Calculated change in volume per atom and maximum atomic spin moment of point defects in crystals that contain cobalt

We calculated the change in volume per atom and maximum atomic spin moment for 16 point defects in crystals that contain cobalt and collected the results in the table below. The method was PBE, and the program was Quantum ESPRESSO 7.5.

| crystal | crystal structure | defect | change in volume (%) | max. spin moment of an atom (μB) |
|---|---|---|---|---|
| FeCo2Si | Heusler | 12.5% Ge | 0.790 | 2.838 |
| Mn3Co3Si2 | R-3m | 16.7% Cu | 1.806 | 2.823 |
| Fe3Co | P4/mmm | 25% Pd | 3.294 | 2.751 |
| Al2CoRu | Heusler | Mn-doped, cell of 32 atoms | -0.031 | 2.736 |
| Co3Ni2Cu | P-3m1 | 16.7% Fe | 0.698 | 2.590 |
| Co | hcp | 4.17% Fe, −3% biaxial strain in the (0001) plane | 0.521 | 2.522 |
| Zr2FeCo3 | R-3m | 12.5% Na | 0.218 | 2.156 |
| CoSe2 | Pa-3 | 12.5% Te | 3.610 | 0.902 |
| CoPtO2 | R-3m | 25% Fe, −2.25% biaxial strain in the (0001) plane | 0.385 | 0.690 |
| Ti4Co7Ge6 | Im-3m | 14.3% Au | 4.637 | 0.658 |
| Co3Sn2S2 | R-3m | Br-doped, cell of 28 atoms | 1.914 | 0.599 |
| Al4CoNi3 | Fmmm | 12.5% Cd | 3.734 | 0.539 |
| Ti3CoRuMo | P4mm | 16.7% Ta, +0.5% biaxial strain in the (001) plane | 0.544 | 0.494 |
| TaCo2 | cubic Laves | Pt-doped, cell of 24 atoms | 2.087 | 0.407 |
| InCo3SnS2 | R-3m | Sb-doped, cell of 28 atoms | -0.187 | 0.109 |
| CoMoSi | half-Heusler | 25% Ru | 3.594 | 0.000 |

Of all the crystals, Ti4Co7Ge6 with 14.3% Au had the largest change in volume per atom (4.637 %), while Sb-doped InCo3SnS2 had the smallest (-0.187 %). Sorting the crystals by maximum atomic spin moment did not put the change in volume per atom in any clear order. A close look at Fe3Co with 25% Pd and Mn-doped Al2CoRu was useful. Their maximum atomic spin moment was almost equal, 2.751 μB and 2.736 μB, yet the change in volume per atom was 3.294 % for Fe3Co with 25% Pd and -0.031 % for Mn-doped Al2CoRu.